## Tabulated formation energy and volume per atom for crystals that contain nitrogen

The formation energy and volume per atom of 6 crystals that contain nitrogen were calculated with optB88-vdW by means of Quantum ESPRESSO 7.5. The values are reported in the table below. It should be borne in mind that the mean atomic mass is determined by the chemical formula alone and was not calculated.

```
crystal	structure	formation energy (eV/atom)	volume per atom (Å³)	mean atomic mass (u)
ScAl2InN4	I-4	-1.26	12.694	33.72
MoN	NiAs type	-0.61	10.130	54.98
WN	wurtzite	-0.29	11.882	98.92
WN	NiAs type	-0.39	10.245	98.92
WN	rock salt	0.12	10.368	98.92
WN	WC type	-0.29	10.381	98.92
```

The mean atomic mass and the volume per atom do not appear to be related in any clear way for the crystals listed here. At one end of the range lies ScAl2InN4, with a volume per atom of 12.694 Å³, and at the other end lies MoN, with a volume per atom of 10.130 Å³.